## A table of ionisation energy, minimum direct gap and electron affinity for films with (110) faces that contain carbon

The table below lists the ionisation energy, minimum direct gap and electron affinity of 6 films with (110) faces that contain carbon. All values were calculated with HSE06 in VASP 6.6.1. The crystal structures used here were relaxed beforehand with a different method, PBE.

```json
[
  {"crystal": "TiC(110)", "crystal structure": "zinc blende", "film": "11.7 Å", "ionisation energy (eV)": 3.906, "minimum direct gap (eV)": 0.9, "electron affinity (eV)": 3.092},
  {"crystal": "HfC(110)", "crystal structure": "zinc blende", "film": "3.6 Å", "ionisation energy (eV)": 4.179, "minimum direct gap (eV)": 1.3, "electron affinity (eV)": 2.887},
  {"crystal": "SiC(110)", "crystal structure": "zinc blende", "film": "6.2 Å, H-capped", "ionisation energy (eV)": 5.806, "minimum direct gap (eV)": 3.4, "electron affinity (eV)": 2.357},
  {"crystal": "C(110)", "crystal structure": "diamond", "film": "3.8 Å, H-capped", "ionisation energy (eV)": 4.562, "minimum direct gap (eV)": 3.6, "electron affinity (eV)": 0.977},
  {"crystal": "MgCO3(110)", "crystal structure": "Pnma", "film": "9.4 Å", "ionisation energy (eV)": 7.940, "minimum direct gap (eV)": 5.9, "electron affinity (eV)": 2.086},
  {"crystal": "SiCO4(110)", "crystal structure": "C222_1", "film": "9.0 Å", "ionisation energy (eV)": 10.415, "minimum direct gap (eV)": 6.8, "electron affinity (eV)": 3.742}
]
```

Of all the crystals in the table, SiCO4(110) has the highest ionisation energy, at 10.415 eV, and TiC(110) has the lowest ionisation energy, at 3.906 eV. There is a tendency in the table: where the minimum direct gap is larger, the ionisation energy is usually higher as well. It is a tendency, not a strict law, so some crystals may not follow it. C(110) does not follow this pattern. Its minimum direct gap of 3.6 eV is larger than the 3.4 eV of SiC(110), yet its ionisation energy, 4.562 eV, is lower than that of SiC(110) (5.806 eV).